We calculated the lattice parameter a and density of 15 crystals of space group P3m1 that contain sulfur. The method was rev-vdW-DF2, and the program was VASP 6.6.1. The results fill the table below.

```
crystal	a (Å)	density (g/cm³)
Mo3Se5S	3.273	6.7
Re2W2Se7S	3.286	9.2
W2Te2SeS	3.382	9.2
TaNbTe2S2	3.495	7.1
Hf2TeS3	3.571	6.8
TaPt2Se4S2	3.611	8.3
MoSn3Se6S2	3.628	5.9
TaPt3Se7S	3.685	8.8
WSn4Se8S2	3.740	6.1
GaGe2BiS5	3.800	5.1
Ga2AgSbS5	3.818	4.4
Zn3In2S6	3.882	4.3
GeBiSb3S7	3.923	5.0
GeBi3SbS7	3.974	5.9
In4Se3S	4.013	5.2
```

At the top for lattice parameter a stands In4Se3S, with 4.013 Å. At the bottom stands Mo3Se5S, with 3.273 Å. As a rule, the density goes down as the lattice parameter a goes up. It is a tendency, not a law. Not every crystal fits. TaPt3Se7S has a larger lattice parameter a than Mo3Se5S, 3.685 Å against 3.273 Å. Yet its density is higher, 8.8 g/cm³ against 6.7 g/cm³. GeBi3SbS7 breaks the pattern too when set beside Ga2AgSbS5. It has the larger lattice parameter a of the two, 3.974 Å against 3.818 Å. Its density of 5.9 g/cm³ is still higher than the 4.4 g/cm³ found for Ga2AgSbS5.